Results for crystals that contain lead: formation energy, effective hole mass and minimum direct gap

I ran SCAN calculations in VASP 6.6.1 for 8 crystals that contain lead, and the table gives the resulting formation energy, effective hole mass and minimum direct gap.

| crystal | structure | formation energy (eV/atom) | hole mass (mₑ) | minimum direct gap (eV) |
|---|---|---|---|---|
| Na2PbO2 | C2/c | -1.353 | 5.416 | 2.3 |
| BaZr2PbO6 | Amm2 | -3.213 | 1.656 | 4.2 |
| Pb4Se3S | P-6m2 | -0.452 | 0.259 | 1.3 |
| Ba2TiPbO6 | P4/mmm | -2.688 | 1.323 | 1.5 |
| Ti2SnPbO6 | P4/mmm | -2.505 | 0.415 | 1.6 |
| LaTiAlPbO6 | F-43m | -3.147 | 0.912 | 3.1 |
| PbTiO3 | cubic perovskite | -2.589 | 0.441 | 2.0 |
| TiSnPb2O6 | P4/mmm | -2.087 | 0.501 | 2.2 |

Of the crystals listed, Na2PbO2 has the largest effective hole mass, at 5.416 mₑ, while Pb4Se3S has the smallest, at 0.259 mₑ. On the whole, the effective hole mass follows the minimum direct gap: where the minimum direct gap is larger, the effective hole mass is usually larger too. One departure from the trend: PbTiO3 has a larger minimum direct gap than Ba2TiPbO6 (2.0 eV versus 1.5 eV), while its effective hole mass is smaller (0.441 mₑ versus 1.323 mₑ). A mean effective hole mass of 0.718 mₑ is found for the 5 crystals that contain titanium, compared with 2.444 mₑ for the remainder.